## Results for crystals of space group P4/nmm: minimum direct gap and mean nearest-neighbour distance

The table below gives the minimum direct gap and mean nearest-neighbour distance of 18 crystals of space group P4/nmm. All values were calculated with PBEsol in GPAW.

<table>
<tr><th>crystal</th><th>minimum direct gap (eV)</th><th>mean nearest-neighbour distance (Å)</th></tr>
<tr><td>KCaBi</td><td>1.143</td><td>3.3157</td></tr>
<tr><td>CsKS</td><td>2.378</td><td>3.1983</td></tr>
<tr><td>RbNaS</td><td>2.440</td><td>2.9752</td></tr>
<tr><td>BaIF</td><td>3.769</td><td>2.9703</td></tr>
<tr><td>Ca2TeSe</td><td>1.355</td><td>2.9631</td></tr>
<tr><td>BaBrF</td><td>4.689</td><td>2.8938</td></tr>
<tr><td>BaCdBiF</td><td>0.157</td><td>2.8283</td></tr>
<tr><td>PbIF</td><td>1.793</td><td>2.8028</td></tr>
<tr><td>BaCdSbF</td><td>0.253</td><td>2.7847</td></tr>
<tr><td>BaAgTeF</td><td>1.531</td><td>2.7525</td></tr>
<tr><td>NaZnAs</td><td>0.435</td><td>2.7243</td></tr>
<tr><td>SrAgTeF</td><td>1.317</td><td>2.6800</td></tr>
<tr><td>SrCdAsF</td><td>0.911</td><td>2.6237</td></tr>
<tr><td>CaAgTeF</td><td>1.328</td><td>2.6219</td></tr>
<tr><td>ZrSeO</td><td>0.422</td><td>2.4119</td></tr>
<tr><td>RbNaO</td><td>0.968</td><td>2.3418</td></tr>
<tr><td>KLaTiO4</td><td>2.561</td><td>2.1123</td></tr>
<tr><td>NbAsO5</td><td>3.335</td><td>1.7157</td></tr>
</table>

The minimum direct gap does not follow the mean nearest-neighbour distance in any clear way here. The mean minimum direct gap is 0.440 eV for the 3 crystals that contain cadmium and 1.964 eV for all others.